Calculations with PBEsol in VASP gave the band gap, transverse speed of sound and shear modulus of 11 crystals of space group P4/mmm that contain fluorine. The table shows the results. Unlike the other columns, the mean atomic mass is not computed. It is fixed by the formula.

| crystal | mean atomic mass (u) | band gap (eV) | transverse speed of sound (km/s) | shear modulus (GPa) |
|---|---|---|---|---|
| Cs2ClF | 80.07 | 4.676 | 1.45 | 8 |
| K2IF | 56.02 | 4.085 | 1.74 | 8 |
| Cs2HF | 71.46 | 2.280 | 1.49 | 9 |
| K2BrF | 44.27 | 4.570 | 2.03 | 10 |
| Na2IF | 47.97 | 3.965 | 1.91 | 11 |
| K2HF | 24.55 | 3.892 | 2.67 | 15 |
| RbKF2 | 40.64 | 5.647 | 2.21 | 16 |
| SnPbF4 | 66.98 | 3.162 | 1.85 | 23 |
| Li2ClF | 17.08 | 6.391 | 3.64 | 30 |
| NbSeF2 | 52.47 | 0.000 | 3.15 | 43 |
| NbSF2 | 40.74 | 0.000 | 3.61 | 46 |

In most cases, a higher shear modulus comes with a higher transverse speed of sound. SnPbF4 and K2BrF break the pattern. The shear modulus is 23 GPa for SnPbF4 and 10 GPa for K2BrF. The transverse speed of sound is 1.85 km/s for SnPbF4 and 2.03 km/s for K2BrF, so that of SnPbF4 is lower. The 4 crystals that contain potassium have a mean shear modulus of 12 GPa. The others have a mean of 24 GPa.